**Values of mean nearest-neighbour distance, density and maximum atomic spin moment for crystals of space group P4mm**

The following 8 crystals of space group P4mm are shown with mean nearest-neighbour distance, density and maximum atomic spin moment. The calculations used PBEsol and were run in GPAW. The mean atomic mass needs no calculation. The formula alone fixes it.

\begin{tabular}{lrrrr}
\hline
crystal & mean nearest-neighbour distance (Å) & density (g/cm³) & max. spin moment of an atom (μB) & mean atomic mass (u) \\
\hline
Mg2MnZnO4 & 2.12 & 4.917 & 4.159 & 29 \\
MnFePdPt & 2.66 & 12.345 & 3.534 & 103 \\
Fe3CoNiPd & 2.48 & 9.192 & 2.779 & 65 \\
Mn3ZnAl5Cu3 & 2.56 & 6.024 & 2.226 & 46 \\
InFeCuMo & 2.54 & 9.413 & 2.156 & 83 \\
Mn3GaCo3Ge & 2.44 & 8.718 & 2.153 & 60 \\
CuPb2H4Cl2O4 & 1.50 & 5.524 & 0.615 & 47 \\
LaCeCo2Si2 & 2.53 & 6.826 & 0.452 & 76 \\
\hline
\end{tabular}

A higher density goes with a larger mean nearest-neighbour distance in most cases here. An exception is Fe3CoNiPd. It has a higher density than Mn3ZnAl5Cu3 (9.192 g/cm³ and 6.024 g/cm³), yet a smaller mean nearest-neighbour distance (2.48 Å and 2.56 Å). At 2.66 Å, the mean nearest-neighbour distance of MnFePdPt is the largest here. The mean nearest-neighbour distance of CuPb2H4Cl2O4, 1.50 Å, is the smallest.